We calculated the mean nearest-neighbour distance and surface energy of 18 films with (100) faces. The method was PET-OMat-S, and the runs were done in UPET.

```
crystal         crystal structure    film  mean nearest-neighbour distance (Å)  surface energy (J/m²)
TiTaAl4(100)                 P2/m   6.0 Å                                 2.72                    1.7
SiO2(100)                I4_1/amd   7.0 Å                                 1.71                    1.1
Si3GeC2(100)                I-4m2   4.9 Å                                 1.96                    1.4
Si5Ge4C(100)                 Imm2   3.7 Å                                 2.16                    0.9
TaNi3(100)                   Pmmn  10.6 Å                                 2.51                    2.3
RuSb2(100)                   Pnnm   9.0 Å                                 2.58                    1.5
CoNiCu(100)                  C2/m   6.1 Å                                 2.49                    2.2
AgPd3(100)                 I4/mmm   5.8 Å                                 2.77                    1.4
NbAs(100)                  I4_1md   8.6 Å                                 2.59                    2.2
MnGaNi2(100)               I4/mmm   3.8 Å                                 2.44                    1.7
Si2Ge2SnC(100)               Imm2   5.4 Å                                 2.18                    0.6
Pb4Te3S(100)                 C2/m   7.3 Å                                 2.94                    0.5
ZrTiN2(100)                  Pmmn   6.2 Å                                 2.04                    2.0
Sc5InN6(100)                 C2/m   9.5 Å                                 2.14                    2.5
NiPtSiGe(100)              Pmn2_1   3.6 Å                                 2.38                    1.0
MnPBr(100)                 Pca2_1   8.8 Å                                 2.29                   -0.1
Ta2NbC3(100)                 C2/m  13.3 Å                                 2.18                    1.2
VO2(100)                 P4_2/mnm  11.3 Å                                 1.88                    1.0
```

Sc5InN6(100) has the highest surface energy here, 2.5 J/m². MnPBr(100) has the lowest, -0.1 J/m². Now compare the mean nearest-neighbour distance with the surface energy. In this table there is no clear relation between them. The mean nearest-neighbour distance of Si2Ge2SnC(100) is 2.18 Å. That of Sc5InN6(100) is 2.14 Å, nearly the same. But their surface energy values, 0.6 J/m² and 2.5 J/m², are clearly apart.